# Crystals that contain lithium and their calculated minimum direct gap, volume per atom and density

The following table gives minimum direct gap, volume per atom and density for 9 crystals that contain lithium. The values were obtained from PBE calculations performed with CP2K.

| crystal | structure | minimum direct gap (eV) | volume per atom (Å³) | density (g/cm³) |
|---|---|---|---|---|
| KLiNb2O6 | R32 | 1.85 | 12.4 | 4.39 |
| LiTaO3 | Amm2 | 3.82 | 12.3 | 6.36 |
| LiInO2 | I4_1/amd | 2.19 | 11.6 | 5.52 |
| Li3PTe4 | I-42m | 0.83 | 29.6 | 3.94 |
| LiBiF6 | R-3 | 2.49 | 14.9 | 4.60 |
| Li2GaInO4 | P2/m | 2.56 | 10.4 | 5.26 |
| Li2O | Pn-3m | 3.06 | 12.3 | 1.34 |
| LiGaO2 | I4_1/amd | 3.27 | 9.2 | 4.92 |
| LiBiI4 | Imma | 1.64 | 41.6 | 4.81 |

Among the crystals listed, LiTaO3 has the largest minimum direct gap (3.82 eV) and Li3PTe4 the smallest (0.83 eV). As a rule, though not without exception, the crystals with a larger volume per atom show a smaller minimum direct gap.

The tendency does not hold for LiTaO3 compared with Li2GaInO4. Although the volume per atom of LiTaO3 is larger, 12.3 Å³ as opposed to 10.4 Å³, its minimum direct gap of 3.82 eV is larger than the 2.56 eV of Li2GaInO4. With volume per atom values of 12.4 Å³ and 12.3 Å³, KLiNb2O6 and Li2O are close in this respect. Their minimum direct gap, however, is 1.85 eV and 3.06 eV respectively. The 6 crystals that contain oxygen have a mean minimum direct gap of 2.79 eV, compared with 1.65 eV for the rest.